Listed below are 8 crystals of space group Fm-3m together with their Debye temperature and volume per atom. These quantities were computed at the PET-OMat-S level, and UPET was used for all calculations.

| crystal | elastic Debye temperature (K) | volume per atom (Å³) |
|---|---|---|
| Cs2PtCl6 | 138 | 32.91 |
| CoPt7 | 244 | 15.17 |
| K2PtCl6 | 168 | 27.87 |
| Cu7Au | 291 | 12.67 |
| CsRbCd2Br6 | 161 | 35.18 |
| Rb2PtCl6 | 153 | 29.75 |
| AgPt7 | 227 | 15.74 |
| Ba2CaTeO6 | 437 | 15.39 |

A larger volume per atom is generally accompanied by a lower Debye temperature, although the trend is not strict. An exception is found for CsRbCd2Br6 and Cs2PtCl6. The volume per atom of CsRbCd2Br6 is larger (35.18 Å³ against 32.91 Å³), yet its Debye temperature is higher (161 K against 138 K). Of all entries, Ba2CaTeO6 shows the highest Debye temperature (437 K) and Cs2PtCl6 the lowest (138 K).